### Densities of states near the Fermi level of crystals of space group P6/mmm: calculated values

The table below lists the densities of states near the Fermi level of 12 crystals of space group P6/mmm, as they were calculated with PBEsol in GPAW 26.7.0. The atomic positions and cells had been relaxed with PBE before the present calculations were made. The mean atomic mass listed in the table followed from the formula alone, not from the calculations.

| crystal | mean atomic mass (u) | DOS within 0.2 eV of the Fermi level (states/eV per atom) |
|---|---|---|
| Hg | 200.59 | 0.152 |
| LaPt5 | 185.72 | 0.719 |
| YGa2 | 76.12 | 0.421 |
| FeSi | 41.97 | 0.730 |
| ScRh5 | 93.25 | 1.363 |
| LaNi3Pb2 | 121.56 | 1.123 |
| ScZn5 | 61.98 | 0.384 |
| VB2 | 24.19 | 0.412 |
| MgFeB4 | 20.57 | 0.464 |
| LaPd5 | 111.83 | 0.883 |
| LaCo5 | 72.26 | 1.667 |
| LiC6 | 11.29 | 0.167 |

The density of states near the Fermi level ranged from 0.152 states/eV per atom for Hg to 1.667 states/eV per atom for LaCo5. No clear relation between the density of states near the Fermi level and the mean atomic mass appeared in this table.

The mean density of states near the Fermi level was 1.098 states/eV per atom for the 4 crystals that contain lanthanum and 0.512 states/eV per atom for the others. The crystals LaPt5 and FeSi had nearly the same density of states near the Fermi level, 0.719 states/eV per atom and 0.730 states/eV per atom, but clearly different values of the mean atomic mass: 185.72 u and 41.97 u.